Calculated minimum direct gap, effective hole mass and effective electron mass of crystals that contain oxygen

For 9 crystals that contain oxygen, the minimum direct gap, effective hole mass and effective electron mass were calculated with PBE+D4 using VASP, and the results are collected in the table below. Before these calculations, all structures had been relaxed with PBEsol. Note on the mean atomic mass: it follows from the composition and is not an output of the calculations.

| crystal | structure | mean atomic mass (u) | minimum direct gap (eV) | hole mass (mₑ) | electron mass (mₑ) |
|---|---|---|---|---|---|
| LaIn2BiO6 | R32 | 67 | 2.10 | 2.121 | 0.65 |
| LaAl2BiO6 | R32 | 50 | 2.89 | 1.819 | 0.32 |
| Ag2HIO | Pnma | 72 | 1.49 | 1.465 | 0.30 |
| InCu7O4 | C2/m | 52 | 0.52 | 1.418 | 0.16 |
| Cu2HIO | Pnma | 54 | 0.65 | 1.270 | 0.23 |
| MgZnAl4O8 | F-43m | 23 | 4.51 | 1.087 | 0.36 |
| Mg3ZnO4 | P3m1 | 25 | 2.23 | 1.024 | 0.31 |
| MgZnCd2O4 | Pm | 47 | 0.59 | 0.422 | 0.15 |
| TlCu7O4 | C2/m | 59 | 0.56 | 0.403 | 0.18 |

The largest effective electron mass in the table belongs to LaIn2BiO6, at 0.65 mₑ, and the smallest to MgZnCd2O4, at 0.15 mₑ. There is a broad tendency for a larger minimum direct gap to go with a larger effective electron mass. LaAl2BiO6 and LaIn2BiO6 go against this tendency. LaAl2BiO6 has the larger minimum direct gap (2.89 eV against 2.10 eV), yet its effective electron mass is smaller (0.32 mₑ against 0.65 mₑ). Some of the crystals considered here exist only on paper, and the calculations do not show which of them can be made.